Table contents: minimum direct gap and ionisation energy of 12 films with (10-10) faces, from r2SCAN calculations performed with the unnamed code. Crystal structures were relaxed beforehand with PBE.

| crystal | crystal structure | film | minimum direct gap (eV) | ionisation energy (eV) |
|---|---|---|---|---|
| AlGa5N6(10-10) | P31m | 14.4 Å | 2.35 | 6.144 |
| ZnS(10-10) | P6_3mc | 16.7 Å | 2.28 | 6.068 |
| SiGe(10-10) | R-3m | 4.6 Å, H-capped | 2.27 | 5.270 |
| Al5InN6(10-10) | P31m | 4.8 Å | 2.10 | 5.807 |
| CdS(10-10) | wurtzite | 10.9 Å | 1.83 | 6.205 |
| Ga5InAs3P3(10-10) | P31m | 12.0 Å | 1.68 | 5.406 |
| MgZn3CdHgO6(10-10) | – | 10 Å, Hg at the surface | 1.58 | 6.264 |
| CaLiAs(10-10) | P-62m | 18.6 Å | 1.23 | 3.058 |
| Ge(10-10) | R-3 | 6.5 Å, H-capped | 1.12 | 5.013 |
| HgTe(10-10) | P3_221 | 17.8 Å | 1.03 | 5.190 |
| CdPbTe2(10-10) | R-3m | 5.2 Å | 0.92 | 4.820 |
| Zn4CdO5(10-10) | – | 14 Å, Cd at the surface | 0.79 | 5.100 |

The highest ionisation energy is found for MgZn3CdHgO6(10-10), the lowest ionisation energy for CaLiAs(10-10). In most cases the ionisation energy is higher where the minimum direct gap is larger. For SiGe(10-10) and MgZn3CdHgO6(10-10) the trend does not hold: SiGe(10-10) has the larger minimum direct gap (2.27 eV, 1.58 eV for MgZn3CdHgO6(10-10)), and its ionisation energy of 5.270 eV is lower than the 6.264 eV of MgZn3CdHgO6(10-10).